# Crystals that contain indium: formation energy, Young's modulus and volume per atom from calculations

For 10 crystals that contain indium we calculated the formation energy, Young's modulus and volume per atom with PET-MAD-S 1.6 in UPET, and the table collects the results.

```json
[
  {"crystal": "Al2InSb3 (P3m1)", "formation energy (eV/atom)": -0.2418, "Young's modulus (GPa)": 61, "volume per atom (Å³)": 31.25},
  {"crystal": "Ba4Mg2In2Si3Ge (Fmm2)", "formation energy (eV/atom)": -0.4886, "Young's modulus (GPa)": 71, "volume per atom (Å³)": 30.75},
  {"crystal": "Ga3InSb2As2 (Fmm2)", "formation energy (eV/atom)": -0.2959, "Young's modulus (GPa)": 78, "volume per atom (Å³)": 27.15},
  {"crystal": "LaIn2Sn (P4/mmm)", "formation energy (eV/atom)": -0.6232, "Young's modulus (GPa)": 64, "volume per atom (Å³)": 26.66},
  {"crystal": "Lu6ZnInC2 (P4/mmm)", "formation energy (eV/atom)": -0.5964, "Young's modulus (GPa)": 166, "volume per atom (Å³)": 20.86},
  {"crystal": "AlInCu (Fmmm)", "formation energy (eV/atom)": 0.0077, "Young's modulus (GPa)": 66, "volume per atom (Å³)": 16.91},
  {"crystal": "Ti4AlInN2 (P-6m2)", "formation energy (eV/atom)": -1.2723, "Young's modulus (GPa)": 251, "volume per atom (Å³)": 13.78},
  {"crystal": "ScAl2InN4 (P1)", "formation energy (eV/atom)": -1.2743, "Young's modulus (GPa)": 204, "volume per atom (Å³)": 12.43},
  {"crystal": "Y2Sc3Al2InN8 (Pm)", "formation energy (eV/atom)": -1.5741, "Young's modulus (GPa)": 289, "volume per atom (Å³)": 11.52},
  {"crystal": "Sc2AlInN4 (Imma)", "formation energy (eV/atom)": -1.3603, "Young's modulus (GPa)": 350, "volume per atom (Å³)": 10.92}
]
```

The volume per atom and the Young's modulus mostly pull in opposite directions here. Where the volume per atom is larger, the Young's modulus is usually lower. Ba4Mg2In2Si3Ge and LaIn2Sn go against the trend. Ba4Mg2In2Si3Ge has the larger volume per atom of the two (30.75 Å³ versus 26.66 Å³), but its Young's modulus of 71 GPa is higher than the 64 GPa we get for LaIn2Sn. The 4 crystals that contain nitrogen have a mean Young's modulus of 274 GPa. For the rest, the mean is 84 GPa. If you scan the Young's modulus column, the top value belongs to Sc2AlInN4 with 350 GPa and the bottom value to Al2InSb3 with 61 GPa.